### Calculated maximum atomic spin moments for crystals of space group Pm

Here we compare maximum atomic spin moments for 9 crystals of space group Pm. The values come from calculations with PBEsol, run in FLEUR. All structures come from an earlier relaxation with PBE. One column is different. The mean atomic mass comes from the formula, not from the calculations.

```
crystal      max. spin moment of an atom (μB)  mean atomic mass (u)
MnZnCo2F8                                4.49                 32.51
MnFe2CoB4                                1.54                 33.60
Fe3OsB4                                  1.63                 50.13
Fe2NiOsB4                                1.39                 50.48
Co2Ni2PtSi3                              0.81                 64.32
FeCo2Ni2Ru                               2.35                 65.36
Fe6Co2Ni3Pt                              2.71                 68.67
Co3Ni3Pd2                                1.90                 70.71
MnCoSb2As2                               2.17                 84.54
```

MnZnCo2F8 has the largest maximum atomic spin moment in the table, at 4.49 μB. Co2Ni2PtSi3 has the smallest maximum atomic spin moment, at 0.81 μB. In this table, mean atomic mass and maximum atomic spin moment show no clear relation.